The table lists work function, density of states near the Fermi level, mean nearest-neighbour distance and surface energy for 9 films that contain titanium. All values were calculated with PBE in Quantum ESPRESSO 7.5.

```json
[
  {"crystal": "TiNbCN(11-20)", "crystal structure": "R3m", "film": "6.2 Å", "work function (eV)": 3.8, "DOS within 0.2 eV of the Fermi level (states/eV per atom)": 0.45, "mean nearest-neighbour distance (Å)": 2.050, "surface energy (J/m²)": 2.822},
  {"crystal": "ZrTi3N4(010)", "crystal structure": "C2/m", "film": "6.1 Å", "work function (eV)": 3.1, "DOS within 0.2 eV of the Fermi level (states/eV per atom)": 0.51, "mean nearest-neighbour distance (Å)": 2.016, "surface energy (J/m²)": 2.606},
  {"crystal": "Ti2CoNiSi2(100)", "crystal structure": "Pmn2_1", "film": "7.3 Å", "work function (eV)": 4.4, "DOS within 0.2 eV of the Fermi level (states/eV per atom)": 1.08, "mean nearest-neighbour distance (Å)": 2.346, "surface energy (J/m²)": 2.565},
  {"crystal": "Zr2HfTiN2(010)", "crystal structure": "Amm2", "film": "15.4 Å", "work function (eV)": 3.4, "DOS within 0.2 eV of the Fermi level (states/eV per atom)": 0.75, "mean nearest-neighbour distance (Å)": 2.178, "surface energy (J/m²)": 2.181},
  {"crystal": "TiTa(010)", "crystal structure": "Cmmm", "film": "9.3 Å", "work function (eV)": 4.6, "DOS within 0.2 eV of the Fermi level (states/eV per atom)": 1.90, "mean nearest-neighbour distance (Å)": 2.735, "surface energy (J/m²)": 2.080},
  {"crystal": "Ti4InSbC2(11-20)", "crystal structure": "P-6m2", "film": "6.4 Å", "work function (eV)": 3.8, "DOS within 0.2 eV of the Fermi level (states/eV per atom)": 0.62, "mean nearest-neighbour distance (Å)": 2.254, "surface energy (J/m²)": 1.820},
  {"crystal": "TiAs(11-20)", "crystal structure": "P6_3/mmc", "film": "7.3 Å", "work function (eV)": 4.4, "DOS within 0.2 eV of the Fermi level (states/eV per atom)": 0.84, "mean nearest-neighbour distance (Å)": 2.501, "surface energy (J/m²)": 1.311},
  {"crystal": "Ti3NbN4(100)", "crystal structure": "I4/mmm", "film": "6.4 Å", "work function (eV)": 2.8, "DOS within 0.2 eV of the Fermi level (states/eV per atom)": 0.44, "mean nearest-neighbour distance (Å)": 2.068, "surface energy (J/m²)": 1.235},
  {"crystal": "Ti2BrN(11-20)", "crystal structure": "P-6m2", "film": "4.6 Å", "work function (eV)": 3.4, "DOS within 0.2 eV of the Fermi level (states/eV per atom)": 0.91, "mean nearest-neighbour distance (Å)": 2.179, "surface energy (J/m²)": 0.551}
]
```

Crystals with a larger mean nearest-neighbour distance mostly have a larger work function as well. Zr2HfTiN2(010) does not follow this. Its mean nearest-neighbour distance is larger than that of TiNbCN(11-20), 2.178 Å against 2.050 Å. Yet its work function is smaller: 3.4 eV against 3.8 eV. TiNbCN(11-20) and Ti3NbN4(100) have nearly the same mean nearest-neighbour distance, 2.050 Å and 2.068 Å. Their work function differs clearly: 3.8 eV against 2.8 eV. The mean nearest-neighbour distance is largest for TiTa(010) (2.735 Å) and smallest for ZrTi3N4(010) (2.016 Å).